For 6 crystals that contain chlorine, the Debye temperature, Poisson's ratio, refractive index and mean nearest-neighbour distance were calculated with PBEsol using VASP, and the results are collected in the following table.

```
crystal      structure  elastic Debye temperature (K)  Poisson's ratio  long-wavelength refractive index  mean nearest-neighbour distance (Å)
LaScBr4Cl2          Pm                         157.00             0.24                               2.1                                 2.78
NaLi5Br2Cl4       C2/m                         333.74             0.24                               1.8                                 2.51
Cs3BrCl2         P-3m1                         152.79             0.26                               1.6                                 3.54
RbKPtCl6         F-43m                         165.19             0.27                               1.8                                 2.57
Cs3KCl4          Pm-3m                         149.10             0.30                               1.6                                 3.39
TlCl         CsCl type                         140.83             0.33                               2.4                                 3.26
```

- In general, the mean nearest-neighbour distance is smaller where the Debye temperature is higher, with some exceptions.
- The comparison of Cs3BrCl2 with TlCl runs against this pattern. Although Cs3BrCl2 has a higher Debye temperature (152.79 K versus 140.83 K), its mean nearest-neighbour distance of 3.54 Å is larger than that of TlCl (3.26 Å).
- The mean nearest-neighbour distance ranges from 2.51 Å for NaLi5Br2Cl4 to 3.54 Å for Cs3BrCl2.